Minimum direct gap and electron affinity of films that contain fluorine

The following table gives calculated values of minimum direct gap and electron affinity for 8 films that contain fluorine. All calculations used HSE06@PBE and were run in GPAW 26.7.0. Structural relaxation was carried out separately, with r2SCAN, prior to these calculations.

| crystal | crystal structure | film | minimum direct gap (eV) | electron affinity (eV) |
|---|---|---|---|---|
| BaSrF4(100) | P4/nmm | 4.2 Å | 7.7 | 0.9 |
| K2SiF6(110) | Fm-3m | 11.4 Å | 9.0 | 1.1 |
| Rb2SiF6(110) | Fm-3m | 9.2 Å | 8.6 | 1.2 |
| YOF(100) | P4/nmm | 3.8 Å | 6.0 | 1.3 |
| CaF2(010) | Pmc2_1 | 16.7 Å | 8.1 | 1.6 |
| PbF2(001) | Pnma | 15.3 Å | 5.9 | 1.7 |
| ZnF2(001) | rutile | 6.3 Å | 6.4 | 3.7 |
| CdF2(111) | fluorite | 15.6 Å | 5.5 | 4.7 |

At one end of the minimum direct gap range stands K2SiF6(110) with 9.0 eV. At the other end stands CdF2(111) with 5.5 eV. As a rule, though not without exception, a crystal with a larger electron affinity has a smaller minimum direct gap. An exception: Rb2SiF6(110) has a larger electron affinity than BaSrF4(100) (1.2 eV and 0.9 eV), but the minimum direct gap of Rb2SiF6(110), 8.6 eV, is larger than that of BaSrF4(100), 7.7 eV.